Films that contain rubidium: minimum direct gap, electron affinity and ionisation energy

The data set covers 6 films that contain rubidium. For each of them the table gives the minimum direct gap, electron affinity and ionisation energy, calculated with PBE in CP2K. Before these calculations, the crystal structures were relaxed with r2SCAN.

| crystal | crystal structure | film | minimum direct gap (eV) | electron affinity (eV) | ionisation energy (eV) |
|---|---|---|---|---|---|
| Rb2SiF6(110) | Fm-3m | 6.1 Å | 6.6 | 1.438 | 8.0 |
| RbCl(001) | rock salt | 6.7 Å | 4.8 | 1.196 | 6.0 |
| RbBr(110) | rock salt | 9.9 Å | 3.7 | 1.712 | 5.4 |
| Rb2Se(110) | antifluorite | 23.0 Å | 1.6 | 1.784 | 3.3 |
| Rb2PdC2(11-20) | P-3m1 | 5.3 Å | 1.1 | 0.649 | 1.5 |
| Rb2PtC2(11-20) | P-3m1 | 11.0 Å | 0.8 | 1.266 | 1.9 |

The minimum direct gap ranges from 0.8 eV for Rb2PtC2(11-20) up to 6.6 eV for Rb2SiF6(110). Most crystals with a higher ionisation energy also come out with a larger minimum direct gap. Compare Rb2PtC2(11-20) with Rb2PdC2(11-20). With 1.9 eV against 1.5 eV, Rb2PtC2(11-20) has a higher ionisation energy, yet its minimum direct gap of 0.8 eV is smaller than the 1.1 eV of Rb2PdC2(11-20).